# Calculated defect formation energy, outward shift of the neighbours, maximum atomic spin moment and maximum shift of a host atom of point defects in crystals that contain nitrogen

Calculated values of defect formation energy, outward shift of the neighbours, maximum atomic spin moment and maximum shift of a host atom are reported here for 7 point defects in crystals that contain nitrogen. All calculations used LDA as implemented in Quantum ESPRESSO.

| crystal | crystal structure | defect | defect formation energy (eV) | mean outward shift of neighbours (Å) | max. spin moment of an atom (μB) | max. shift of a host atom (Å) |
|---|---|---|---|---|---|---|
| Ge2SiN4 | Pm | Ge vacancy (site 3 of 4), cell of 27 atoms | 9.77 | -0.04 | 0.657 | 0.17 |
| GaAl3N4 | P3m1 | Al vacancy (site 3 of 3), cell of 31 atoms | 9.76 | 0.22 | 0.257 | 0.24 |
| Y2Sc3N5 | R-3m | Y vacancy, cell of 29 atoms | 9.07 | 0.17 | 0.104 | 0.17 |
| AlBN2 | P-4m2 | Al vacancy, −1.2% biaxial strain in the (001) plane, cell of 63 atoms | 6.84 | 0.01 | 0.138 | 0.16 |
| GaN | zinc blende | Ga vacancy, cell of 31 atoms | 6.40 | 0.18 | 0.430 | 0.18 |
| Si3N4 | P6_3/m | N vacancy (site 1 of 2), cell of 27 atoms | 3.74 | -0.09 | 0.047 | 0.09 |
| CrN | rock salt | Cr vacancy, cell of 31 atoms | 0.90 | 0.03 | 1.446 | 0.12 |

The maximum shift of a host atom ranges from 0.09 Å for the N vacancy in Si3N4 to 0.24 Å for the Al vacancy in GaAl3N4. A larger outward shift of the neighbours mostly goes with a larger maximum shift of a host atom in this table. Compared with the Ge vacancy in Ge2SiN4, the Cr vacancy in CrN has a larger outward shift of the neighbours (0.03 Å against -0.04 Å) but a smaller maximum shift of a host atom (0.12 Å against 0.17 Å), contrary to the tendency. The defects are neutral, and their energies refer to atoms exchanged with the pure elements.